**Comparing crystals of three elements by effective electron mass and band gap**

For 9 crystals of three elements, the table gives the effective electron mass and band gap as calculated with PBEsol. The calculations were run in SIESTA. Before these calculations, the structures had been relaxed with a different method, PBE.

\begin{tabular}{lrrr}
\hline
crystal & structure & electron mass (mₑ) & band gap (eV) \\
\hline
Na3WN3 & Cc & 0.81 & 1.691 \\
NaReS4 & I4\_1/amd & 0.65 & 0.371 \\
YAl3N4 & C2/m & 0.46 & 1.675 \\
LiBS2 & I-42d & 0.42 & 2.388 \\
Sc4InN5 & R-3m & 0.36 & 0.415 \\
Al3GaO6 & R3 & 0.36 & 4.418 \\
LuGaO3 & P6\_3/mmc & 0.30 & 2.078 \\
ScInN2 & Cmmm & 0.16 & 0.977 \\
Ga2AsP & P3m1 & 0.16 & 0.711 \\
\hline
\end{tabular}

The values in the table do not show any clear tendency linking the effective electron mass with the band gap.